Below are 9 point defects in crystals that contain lead with their density of states near the Fermi level, maximum shift of a host atom and outward shift of the neighbours. All values were calculated with r2SCAN using the unnamed code.

| crystal | crystal structure | defect | DOS within 0.4 eV of the Fermi level (states/eV per atom) | max. shift of a host atom (Å) | mean outward shift of neighbours (Å) |
|---|---|---|---|---|---|
| GePb2 | I-4m2 | Pb vacancy (next to 4 Ge), cell of 29 atoms | 0.37 | 0.90 | -0.90 |
| SiGe2Pb | Pmn2_1 | Pb vacancy, cell of 31 atoms | 0.24 | 0.69 | -0.36 |
| GePb4C3 | P-4m2 | C-on-Pb antisite (next to 2 C), cell of 32 atoms | 0.19 | 0.65 | -0.47 |
| Ag5Pb2O6 | P-31m | Pb-on-Ag antisite (3-fold site), cell of 26 atoms | 0.15 | 0.49 | -0.08 |
| Ba2RuPbO6 | I4/m | O vacancy (6-fold site), cell of 29 atoms | 0.13 | 0.43 | 0.01 |
| Li7Pb2 | Cmmm | Li vacancy (site 1 of 6), cell of 35 atoms | 0.18 | 0.34 | -0.20 |
| Ba2CaNb4PbO12 | I4/mmm | Pb-on-Ba antisite, cell of 40 atoms | 0.30 | 0.24 | 0.00 |
| Ge7Pb | Pmm2 | Pb-on-Ge antisite (site 4 of 5), cell of 32 atoms | 0.07 | 0.19 | 0.18 |
| BaNb2PbO6 | P4/mmm | Pb vacancy, cell of 39 atoms | 0.25 | 0.07 | 0.05 |

The largest maximum shift of a host atom in the table belongs to the Pb vacancy in GePb2, at 0.90 Å, and the smallest maximum shift of a host atom belongs to the Pb vacancy in BaNb2PbO6, at 0.07 Å. The outward shift of the neighbours and the maximum shift of a host atom mostly move in opposite directions, so a larger outward shift of the neighbours usually means a smaller maximum shift of a host atom. Compare the Pb vacancy in SiGe2Pb with the C-on-Pb antisite in GePb4C3. Although the outward shift of the neighbours of the Pb vacancy in SiGe2Pb is larger (-0.36 Å against -0.47 Å), its maximum shift of a host atom is larger, at 0.69 Å against 0.65 Å.